For 17 films that contain nickel, the surface energy and mean nearest-neighbour distance were calculated with MACE-MPA-0 using MACE 0.3.16, and the results are given below.

| crystal | crystal structure | film | surface energy (J/m²) | mean nearest-neighbour distance (Å) |
|---|---|---|---|---|
| KNi2Se2(100) | I4/mmm | 5.8 Å | 0.272 | 2.48 |
| NiIrSiGe(110) | Pmm2 | 6.8 Å | 0.839 | 2.42 |
| In3Ni2(0001) | P-3m1 | 15.8 Å | 0.893 | 2.67 |
| GaNiPdAs(100) | Pmn2_1 | 7.0 Å | 1.000 | 2.40 |
| NiPdGe(001) | P4/nmm | 6.3 Å | 1.189 | 2.51 |
| Al5Ni2(11-20) | R-3m | 7.0 Å | 1.220 | 2.46 |
| LiNiO2(001) | I4_1/amd | 4.2 Å | 1.229 | 2.01 |
| Ce2NiSi3(11-20) | P-6m2 | 6.0 Å | 1.272 | 2.53 |
| Al2Ni(11-20) | P-3m1 | 8.3 Å | 1.276 | 2.41 |
| Al3NiCu(11-20) | P3m1 | 4.1 Å | 1.310 | 2.43 |
| Al2NiPt(110) | Pmmm | 4.2 Å | 1.326 | 2.48 |
| BeCoNiGe(110) | F-43m | 5.8 Å | 1.353 | 2.31 |
| Co2NiSi6(10-10) | P-3m1 | 9.9 Å | 1.644 | 2.29 |
| MnFeNiPt(110) | P4mm | 11.4 Å | 1.943 | 2.53 |
| FeNi(110) | P4mm | 7.1 Å | 2.459 | 2.45 |
| Fe2Ni(0001) | P-3m1 | 7.4 Å | 2.539 | 2.37 |
| Co2Ni2Cu(001) | Immm | 12.4 Å | 2.746 | 2.46 |

The surface energy ranges from 0.272 J/m² for KNi2Se2(100) to 2.746 J/m² for Co2Ni2Cu(001). Across the table, knowing the mean nearest-neighbour distance of a crystal says little about its surface energy. Al2NiPt(110) and Co2Ni2Cu(001) have nearly the same mean nearest-neighbour distance, 2.48 Å and 2.46 Å, but clearly different surface energy: 1.326 J/m² against 2.746 J/m². The 3 crystals that contain iron have a mean surface energy of 2.314 J/m², the others a mean of 1.255 J/m².